# On the maximum shift of a host atom, defect formation energy and outward shift of the neighbours of silicon vacancies in crystals that contain tin

PET-OMat-S calculations in UPET give the maximum shift of a host atom, defect formation energy and outward shift of the neighbours shown below for 10 silicon vacancies in crystals that contain tin.

| crystal | crystal structure | defect | max. shift of a host atom (Å) | defect formation energy (eV) | mean outward shift of neighbours (Å) |
|---|---|---|---|---|---|
| Mg2SiSnN4 | I-4 | Si vacancy, cell of 39 atoms | 0.40 | 11.283 | 0.40 |
| Si4SnC5 | P3m1 | Si vacancy (site 4 of 4), cell of 29 atoms | 0.27 | 7.182 | 0.24 |
| SnSiO4 | P-42_1m | Si vacancy, cell of 23 atoms | 0.21 | 12.864 | 0.14 |
| Si5Ge4Sn3 | P3m1 | Si vacancy (site 4 of 5), cell of 35 atoms | 0.31 | 2.922 | -0.04 |
| Si3Ge4Sn | P3m1 | Si vacancy (site 1 of 6), cell of 47 atoms | 0.25 | 2.481 | -0.17 |
| Si5Sn | P3m1 | Si vacancy (site 2 of 5), cell of 23 atoms | 0.54 | 3.292 | -0.19 |
| SiSn | P3m1 | Si vacancy (site 2 of 3), cell of 23 atoms | 0.43 | 1.388 | -0.20 |
| Si2GeSn | P3m1 | Si vacancy (next to 1 Ge and 3 Sn), cell of 35 atoms | 0.35 | 1.343 | -0.30 |
| Si3Ge3Sn2 | Cm | Si vacancy (site 3 of 3), cell of 31 atoms | 1.03 | 1.656 | -0.33 |
| Si3GeSn2 | P3m1 | Si vacancy (next to 3 Ge and 1 Si), cell of 23 atoms | 1.92 | 1.698 | -0.55 |

Where the outward shift of the neighbours is larger, the maximum shift of a host atom is usually smaller. An exception: the Si vacancy in Mg2SiSnN4 has the larger outward shift of the neighbours (0.40 Å against -0.17 Å for the Si vacancy in Si3Ge4Sn) but a larger maximum shift of a host atom (0.40 Å against 0.25 Å). The largest maximum shift of a host atom belongs to the Si vacancy in Si3GeSn2 (1.92 Å), the smallest to the Si vacancy in SnSiO4 (0.21 Å). These defects carry no charge, and their energies assume atoms exchanged with the pure elements.